For 11 crystals that contain silicon, I calculated the minimum optical phonon frequency, density and transverse speed of sound with PBE, using VASP 6.6.1. The values are collected below.

| crystal | structure | min. optical phonon at Γ (cm⁻¹) | density (g/cm³) | transverse speed of sound (km/s) |
|---|---|---|---|---|
| Si3C | P-4m2 | 188.48 | 2.69 | 5.448 |
| Mg4SiSnO8 | F-43m | 160.61 | 4.12 | 4.350 |
| Co3PdSi4 | R3 | 127.64 | 7.00 | 3.443 |
| Ti2Si3C5 | R3m | 73.40 | 3.45 | 4.963 |
| Si3P4 | P6_3 | 65.56 | 2.28 | 3.852 |
| Ir3Si | Cu3Au type | 55.15 | 17.86 | 2.743 |
| Si3Sn5 | P-43m | 51.39 | 4.69 | 2.547 |
| Cd4SiSnO8 | F-43m | 46.32 | 6.42 | 2.350 |
| Ag6MoSiO8 | R3 | 41.59 | 5.90 | 1.363 |
| MgSc2SiO6 | P-6m2 | −36.36 | 3.59 | 3.650 |
| SiGeO4 | F-43m | −129.91 | 2.37 | 4.140 |

Of the crystals listed, Si3C has the highest transverse speed of sound, at 5.448 km/s, while Ag6MoSiO8 has the lowest, at 1.363 km/s. The transverse speed of sound and the density broadly move in opposite directions. Crystals with a higher transverse speed of sound mostly have a lower density. One departure from the trend: Ti2Si3C5 has a higher transverse speed of sound than Si3P4 (4.963 km/s versus 3.852 km/s), while its density is higher (3.45 g/cm³ versus 2.28 g/cm³). For clarity, a negative value in the frequency column should be read as an imaginary frequency, which means the structure is not stable as given.